The table below lists the bulk modulus, elastic constant C11, longitudinal speed of sound and elastic constant C44 of 13 crystals with the wurtzite structure, as calculated with PBE in GPAW 26.7.0.

| crystal | bulk modulus (GPa) | C11 (GPa) | longitudinal speed of sound (km/s) | C44 (GPa) |
|---|---|---|---|---|
| InBi | 31.2 | 51.4 | 2.72 | 12 |
| HgTe | 34.2 | 52.4 | 2.63 | 11 |
| MgTe | 34.3 | 51.6 | 3.71 | 11 |
| CuI | 38.1 | 57.8 | 3.21 | 12 |
| CuBr | 42.4 | 57.5 | 3.39 | 10 |
| InAs | 49.5 | 85.2 | 3.93 | 20 |
| MnSe | 50.7 | 70.0 | 4.02 | 12 |
| MgS | 55.8 | 84.6 | 6.34 | 19 |
| GaAs | 61.2 | 118.8 | 4.75 | 32 |
| BSb | 94.8 | 221.6 | 5.91 | 72 |
| InN | 124.1 | 202.8 | 5.40 | 47 |
| SnC | 124.9 | 254.7 | 6.04 | 74 |
| SiC | 214.6 | 491.7 | 12.05 | 150 |

In general, a higher elastic constant C44 goes together with a higher elastic constant C11 in this set, although the relation is not strict. One departure from this pattern concerns InBi and CuBr. The elastic constant C44 of InBi is higher (12 GPa against 10 GPa), while its elastic constant C11 is lower (51.4 GPa against 57.5 GPa). Of all entries, the elastic constant C44 is highest for SiC and lowest for CuBr, the values being 150 GPa and 10 GPa respectively.